# Computed mean nearest-neighbour distance, Poisson's ratio, transverse speed of sound and Young's modulus for crystals of space group Pm-3m

The mean nearest-neighbour distance, Poisson's ratio, transverse speed of sound and Young's modulus of 11 crystals of space group Pm-3m are listed in the table below. All values were calculated with PET-OMat-S+D3(BJ) in UPET.

```
crystal,mean nearest-neighbour distance (Å),Poisson's ratio,transverse speed of sound (km/s),Young's modulus (GPa)
Sr3AsCl3,3.025,0.2352,2.60,55.76
Ca3BiCl3,2.985,0.2539,2.34,46.70
Sr4Se3S,3.083,0.2314,2.63,74.47
K8SeS3,3.199,0.3017,2.08,22.35
LaLu3N4,2.438,0.2167,3.38,285.99
La3LuN4,2.576,0.2539,3.18,199.06
K8Se3S,3.234,0.3166,1.76,18.32
Sr4SeS3,3.025,0.2320,2.90,81.74
Mg3ZnO4,2.118,0.2293,5.06,278.15
Sr3SbCl3,3.122,0.2360,2.37,46.49
Sr3NCl3,2.846,0.2254,2.97,74.57
```

An inverse relation between transverse speed of sound and Poisson's ratio is seen: the crystals with a higher transverse speed of sound mostly show a lower Poisson's ratio. The tendency does not hold for La3LuN4 and Sr4Se3S. With a transverse speed of sound of 3.18 km/s, La3LuN4 exceeds Sr4Se3S (2.63 km/s), but its Poisson's ratio, 0.2539, is higher than that of Sr4Se3S, 0.2314. When the table is divided into the 4 crystals that contain selenium and the others, mean Poisson's ratios of 0.2704 and 0.2358 are found, respectively. The Poisson's ratio is highest for K8Se3S (0.3166) and lowest for LaLu3N4 (0.2167).